### Crystals that contain tin: volume per atom and density

This brief covers 12 crystals that contain tin. The volume per atom and density in the table come from my PET-OMat-S+D3(BJ) calculations in UPET. The mean atomic mass is not a calculated result. It follows directly from the formula.

```
crystal                mean atomic mass (u)  volume per atom (Å³)  density (g/cm³)
HfNiSn (half-Heusler)                118.63                  18.4           10.708
CsKSn2I6 (P4/mmm)                    117.08                  47.2            4.121
TiPtSnSe6 (Cm)                        92.83                  22.1            6.986
ZnSnSe2 (R3m)                         85.51                  26.9            5.287
Rb2SnBr6 (Fm-3m)                      85.45                  34.1            4.163
Cd2GeSnP4 (P1)                        67.51                  23.8            4.701
HfSnO4 (P2/c)                         60.20                  12.2            8.173
Cu2ZnSnS4 (Pmn2_1)                    54.93                  19.5            4.671
Ge3Sn3N8 (Pm)                         49.01                  14.3            5.693
SnF4 (P2/c)                           38.94                  14.5            4.469
Si3SnC4 (P3m1)                        31.38                  11.6            4.478
Li8SnO6 (R-3)                         18.01                   8.6            3.487
```

Crystals with a higher mean atomic mass mostly have a larger volume per atom as well, though not in every case. Compare HfNiSn with Rb2SnBr6: HfNiSn has the higher mean atomic mass (118.63 u versus 85.45 u), but a volume per atom (18.4 Å³) that is smaller than that of Rb2SnBr6 (34.1 Å³). Of all entries, CsKSn2I6 shows the largest volume per atom, 47.2 Å³. At the other end is Li8SnO6, with 8.6 Å³. HfNiSn and CsKSn2I6 share almost the same mean atomic mass, at 118.63 u and 117.08 u, but their volume per atom differs, 18.4 Å³ for HfNiSn and 47.2 Å³ for CsKSn2I6.